**Calculated mean nearest-neighbour distance and surface energy of films with (110) faces**

This table reports calculated mean nearest-neighbour distance and surface energy for 14 films with (110) faces. The calculations were made with PET-OMAD-S in UPET.

| crystal | crystal structure | film | mean nearest-neighbour distance (Å) | surface energy (J/m²) |
|---|---|---|---|---|
| V3GeN(110) | Cmcm | 5.7 Å | 2.01 | 2.4 |
| CuCl(110) | zinc blende | 7.5 Å | 2.22 | 0.0 |
| CuBr(110) | zinc blende | 4.0 Å | 2.33 | 0.1 |
| GaP(110) | zinc blende | 13.5 Å | 2.34 | 0.9 |
| TaP(110) | I4_1md | 3.5 Å | 2.44 | 2.5 |
| Cu(110) | fcc | 8.8 Å | 2.46 | 2.0 |
| CoTe2(110) | Pa-3 | 6.7 Å | 2.48 | 0.8 |
| WAs(110) | I4_1md | 5.9 Å | 2.52 | 1.4 |
| HfSi2(110) | Cmcm | 14.3 Å | 2.53 | 2.0 |
| TaAlRu2(110) | P4/mmm | 4.4 Å | 2.54 | 2.5 |
| WSiGe(110) | I4mm | 6.9 Å | 2.57 | 2.0 |
| LiI(110) | rock salt | 4.3 Å | 2.68 | 0.2 |
| TaTe4(110) | P4/mcc | 13.8 Å | 2.85 | 0.2 |
| Ca(110) | fcc | 17.4 Å | 3.80 | 0.5 |

Of the crystals in the table, Ca(110) has the largest mean nearest-neighbour distance (3.80 Å) and V3GeN(110) the smallest (2.01 Å). The mean nearest-neighbour distance does not follow the surface energy in any evident way here.